## Calculated effective electron mass, electronic permittivity, density and heat capacity at 300 K of crystals that contain nitrogen

We calculated the effective electron mass, electronic permittivity, density and heat capacity at 300 K of 12 crystals that contain nitrogen with PBEsol. The calculations were run in VASP. The results are in the table.

```
crystal	structure	electron mass (mₑ)	electronic relative permittivity	density (g/cm³)	isobaric heat capacity at 300 K (J/(K·mol of atoms))
NaLiN2O6	R-3	3.01	2.491	2.37	17.18
CaCN2	R-3m	0.60	3.449	2.32	17.23
GaAl3N4	P-4m2	0.37	4.896	4.01	15.93
Li3N	P6_3/mmc	0.33	5.515	1.72	18.62
Al6PN5	P31m	0.29	5.612	3.10	16.64
InB3N4	P-43m	0.92	5.662	5.28	13.82
ScAlN2	P-4m2	0.61	5.971	3.37	17.35
ScInN2	P-4m2	0.27	6.880	5.25	19.21
ScAlIn2N4	R-3m	0.48	8.420	6.64	20.21
Sc2AlInN4	R-3m	0.52	8.518	5.51	19.45
YScInN3	P3m1	0.46	9.394	6.35	20.67
Y2ScGaN4	R-3m	0.31	10.390	5.90	20.59
```

There is a trend in the table. Crystals with a higher heat capacity at 300 K tend to have a higher electronic permittivity. An exception is CaCN2. Its heat capacity at 300 K is higher than that of InB3N4, at 17.23 J/(K·mol of atoms) against 13.82 J/(K·mol of atoms). Its electronic permittivity is lower, though, at 3.449 against 5.662.

The same happens with NaLiN2O6 and GaAl3N4. NaLiN2O6 has a higher heat capacity at 300 K than GaAl3N4, 17.18 J/(K·mol of atoms) compared with 15.93 J/(K·mol of atoms). Its electronic permittivity is lower, though: 2.491 compared with 4.896. Of all the crystals, YScInN3 has the highest heat capacity at 300 K (20.67 J/(K·mol of atoms)). InB3N4 has the lowest heat capacity at 300 K (13.82 J/(K·mol of atoms)). The heat capacity at 300 K of NaLiN2O6 (17.18 J/(K·mol of atoms)) is close to that of ScAlN2 (17.35 J/(K·mol of atoms)). The electronic permittivity is not close, though. It is 2.491 for NaLiN2O6 and 5.971 for ScAlN2. We split the table into two groups. The 6 crystals that contain scandium have a mean heat capacity at 300 K of 19.58 J/(K·mol of atoms). The others average 16.57 J/(K·mol of atoms).